# Overview of outward shift of the neighbours and maximum shift of a host atom in point defects in crystals that contain barium

Below are the outward shift of the neighbours and maximum shift of a host atom of 6 point defects in crystals that contain barium. All values come from LDA calculations run in Quantum ESPRESSO.

```
crystal    crystal structure                                                                               defect  mean outward shift of neighbours (Å)  max. shift of a host atom (Å)
BaAl4                 I4/mmm  Al vacancy (5-fold site), +1.5% biaxial strain in the (001) plane, cell of 24 atoms                                -0.165                            0.2
BaNbO3              P6_3/mmc                                           Ba vacancy (site 1 of 2), cell of 29 atoms                                 0.039                            0.2
BaAu2O4               I4_1/a                                                         Ba vacancy, cell of 27 atoms                                 0.061                            0.1
Ba2ZrTiO6              Fm-3m                                                         Zr vacancy, cell of 39 atoms                                 0.100                            0.1
BaTiO3      cubic perovskite                                                          O vacancy, cell of 39 atoms                                 0.117                            0.1
BaTe               rock salt                                                         Ba vacancy, cell of 31 atoms                                 0.080                            0.1
```

The O vacancy in BaTiO3 shows the largest outward shift of the neighbours in the table (0.117 Å). The smallest outward shift of the neighbours belongs to the Al vacancy in BaAl4 (-0.165 Å). In general, a larger maximum shift of a host atom goes with a smaller outward shift of the neighbours in this table.